## Crystals of space group I4_1/amd: calculated mean nearest-neighbour distance, density and band gap

We used VASP with SG4 to calculate the mean nearest-neighbour distance, density and band gap of 9 crystals of space group I4_1/amd, and the table summarizes what came out. The column of mean atomic masses is derived from the formulas, not from the calculations.

```
crystal,mean nearest-neighbour distance (Å),mean atomic mass (u),density (g/cm³),band gap (eV)
HfCdN2,2.200,80,10.6,0.6
Al2Ir,2.584,82,8.9,0.0
MgHfN2,2.183,58,8.7,0.7
Sn,3.005,119,7.4,0.0
SnO2,2.066,50,6.1,1.5
ZrSiO4,1.713,31,4.7,4.7
Al2Co,2.445,38,4.6,0.0
Al2Ni,2.483,38,4.5,0.0
Al2Cu,2.579,39,4.4,0.0
```

The mean nearest-neighbour distance tends to run against the band gap, being smaller for most crystals whose band gap is larger. Across the table, the mean nearest-neighbour distance ranges from 1.713 Å for ZrSiO4 to 3.005 Å for Sn.